**Mean nearest-neighbour distance and density of crystals that contain carbon from calculation**

We calculated the mean nearest-neighbour distance and density of 12 crystals that contain carbon with PET-OMat-S in UPET. The results are collected in the table. The mean atomic mass is derived from the composition and does not depend on the calculations.

```
crystal    structure  mean atomic mass (u)  mean nearest-neighbour distance (Å)  density (g/cm³)
Ta3Mo3C4        P3m1                 87.87                               2.1599            11.84
VWC           Pmn2_1                 82.26                               2.0530            11.60
ZrHf3C4         R-3m                 84.34                               2.3267            11.07
Hf8Al4CN3      P-3m1                 99.37                               2.4263            10.28
Nb4CN3          Pmm2                 53.21                               2.2487             7.84
Nb5C2N3         C2/m                 53.06                               2.1905             7.81
WSi3C4         P-43m                 39.52                               1.9333             5.80
ScGa3C3        P-6m2                 41.45                               2.0312             4.82
ZnCdC2O6         R-3                 29.78                               1.4876             4.54
Si3Ge2C           Pm                 40.25                               2.1332             3.82
Si7C3           Imm2                 23.26                               2.0459             2.67
Si7C              Pm                 26.08                               2.1432             2.48
```

Crystals with a larger mean nearest-neighbour distance mostly have a higher mean atomic mass as well. Si7C does not follow this tendency: its mean nearest-neighbour distance is larger than that of ScGa3C3 (2.1432 Å compared with 2.0312 Å), yet its mean atomic mass is lower (26.08 u compared with 41.45 u).

Although the mean nearest-neighbour distance of VWC (2.0530 Å) is close to that of ScGa3C3 (2.0312 Å), their mean atomic mass differs clearly: 82.26 u against 41.45 u. The mean nearest-neighbour distance ranges from 1.4876 Å for ZnCdC2O6 to 2.4263 Å for Hf8Al4CN3.